The table lists the band gap and lattice parameter a of 16 crystals of space group I4/m. All values were calculated with PBEsol in CP2K.

| crystal | band gap (eV) | a (Å) |
|---|---|---|
| Sr2CuWO6 | 0.00 | 5.38 |
| TiAlBi2O6 | 0.00 | 5.41 |
| Ca2ZnMoO6 | 2.11 | 5.45 |
| Sr2TiPtO6 | 0.94 | 5.53 |
| Sr2TaGaO6 | 4.18 | 5.56 |
| Sr2ZnMoO6 | 2.15 | 5.57 |
| Sr2ZrTiO6 | 2.67 | 5.63 |
| Sr2ZrRuO6 | 0.00 | 5.67 |
| Sr2TiPbO6 | 1.64 | 5.69 |
| Sr2PtTeO6 | 0.37 | 5.74 |
| Sr2CaWO6 | 3.10 | 5.75 |
| Ba2CaWO6 | 2.89 | 5.93 |
| Ba2ZrPbO6 | 1.87 | 6.02 |
| TaPt4 | 0.00 | 6.26 |
| ScHf4N5 | 0.00 | 7.09 |
| Ga2Te5 | 0.69 | 7.94 |

Among these crystals, the lattice parameter a is largest for Ga2Te5 (7.94 Å). It is smallest for Sr2CuWO6 (5.38 Å). No clear link between the lattice parameter a and the band gap appears in this table.